For 13 crystals that contain germanium, the table gives the effective electron mass and density. The calculations used optB88-vdW as implemented in SIESTA.

\begin{tabular}{lrrr}
\hline
crystal & structure & electron mass (mₑ) & density (g/cm³) \\
\hline
ZrGeCl6 & P-31m & 2.1 & 2.787 \\
GeSnPb2Cl8 & P2/m & 0.5 & 4.455 \\
Ge2SeS & Pmn2\_1 & 0.3 & 4.479 \\
Mg2GeSnN4 & Pc & 0.2 & 4.569 \\
Li2MoGeO6 & R-3 & 1.0 & 4.684 \\
Sc4GeTe7 & P-3m1 & 0.7 & 5.297 \\
Ge7SnTe8 & Cm & 0.3 & 5.647 \\
GeSnO3 & Amm2 & 0.4 & 5.653 \\
ZrHfSiGeO8 & I-4m2 & 0.8 & 5.969 \\
Cd2SiGeN4 & I-4 & 0.2 & 6.141 \\
HfGeO4 & P2/c & 0.5 & 6.895 \\
ZnGeN2 & R-3m & 0.5 & 6.895 \\
Hf2SiGeO8 & I-4m2 & 0.6 & 7.077 \\
\hline
\end{tabular}

- At 7.077 g/cm³, the density of Hf2SiGeO8 is the highest in the set. The density of ZrGeCl6 is the lowest, at 2.787 g/cm³.
- Across the table, the effective electron mass does not predict the density in any clear way.
- The 3 crystals that contain hafnium have a mean density of 6.647 g/cm³. The others have a mean of 5.061 g/cm³.